**Computed minimum direct gaps of crystals that contain tin**

Here we list minimum direct gaps for 12 crystals that contain tin. The calculations used rSCAN and were run in GPAW 26.7.0. The crystal structures were relaxed with PBEsol before these calculations. The mean atomic mass is not a calculated result. It follows from the formula.

```
crystal	structure	minimum direct gap (eV)	mean atomic mass (u)
Hf3SnO8	Fmm2	4.5	65.18
Ca2HfSnO6	P4/mmm	4.0	47.34
Sr2HfSnO6	P4/mmm	3.9	56.84
Hf2SnO6	P-3m1	3.7	63.52
HfSnO4	Cmmm	3.0	60.20
Si3SnC4	P3m1	3.0	31.38
SiGeSn2O8	Cmmm	2.1	38.84
TlSnF3	cubic perovskite	1.7	76.02
SnO2	Pa-3	1.6	50.24
BaAl2SnO6	R32	0.8	40.60
KSnAs	P6_3mc	0.8	77.58
Na2SnPbI6	P4/mmm	0.7	113.33
```

In this table, the mean atomic mass says little about the minimum direct gap. Mean minimum direct gap: 3.8 eV for the 5 crystals that contain hafnium, 1.5 eV for the others.